**Sheets that contain sulfur and their calculated minimum direct gap and ionisation energy**

Calculations with VASP 6.6.1 at the LAK level supply the minimum direct gap and ionisation energy of the 10 sheets that contain sulfur assembled in the table.

| crystal | minimum direct gap (eV) | ionisation energy (eV) |
|---|---|---|
| AlS | 3.64 | 5.642 |
| WS2 | 1.92 | 5.873 |
| Hf2TiSe3S3 | 1.22 | 6.158 |
| Zr2TiSe3S3 | 1.17 | 6.222 |
| Sc2Ge2S5 | 1.57 | 6.351 |
| GaS | 3.11 | 6.486 |
| InS | 2.25 | 6.611 |
| Sc2Pb2S5 | 2.25 | 6.768 |
| PtS2 | 2.30 | 6.774 |
| Bi2S3 | 2.08 | 6.834 |

At one end of the range of minimum direct gaps stands AlS with 3.64 eV, at the other Zr2TiSe3S3 with 1.17 eV. No consistent connection between the minimum direct gap and the ionisation energy emerges from these data.